## Results for crystals of three elements: formation energy, mean nearest-neighbour distance and minimum direct gap

For 9 crystals of three elements, we calculated formation energy, mean nearest-neighbour distance and minimum direct gap with PBE as implemented in Quantum ESPRESSO 7.5, and the results are collected below. The formula alone gives the mean atomic mass, so that column does not depend on the calculations.

| crystal | structure | mean atomic mass (u) | formation energy (eV/atom) | mean nearest-neighbour distance (Å) | minimum direct gap (eV) |
|---|---|---|---|---|---|
| TiSiO4 | P-3m1 | 23 | -2.850 | 1.698 | 3.28 |
| Sc2Si2O7 | C2/m | 23 | -3.165 | 1.723 | 4.49 |
| CaTiO3 | Cmcm | 27 | -3.143 | 2.056 | 2.15 |
| Ca4Nb2O9 | P-3m1 | 33 | -2.843 | 2.087 | 3.10 |
| MgSnN2 | I-42d | 43 | -0.330 | 2.099 | 1.00 |
| LaAsO3 | P2_1/m | 52 | -2.402 | 1.956 | 2.67 |
| Sr4HfO6 | R-3c | 57 | -2.963 | 2.285 | 3.82 |
| ZrHf3O8 | P-43m | 63 | -3.459 | 2.102 | 4.46 |
| Ba2Cl2O | Cmmm | 72 | -2.496 | 2.870 | 3.25 |

For the mean nearest-neighbour distance, the extremes are Ba2Cl2O (2.870 Å) and TiSiO4 (1.698 Å). There is a clear tendency in the table for a higher mean atomic mass to come with a larger mean nearest-neighbour distance. The tendency does not hold for LaAsO3 and Ca4Nb2O9. The mean atomic mass is 52 u for LaAsO3 and 33 u for Ca4Nb2O9, while the mean nearest-neighbour distance is 1.956 Å and 2.087 Å respectively, so the mean nearest-neighbour distance of LaAsO3 is smaller.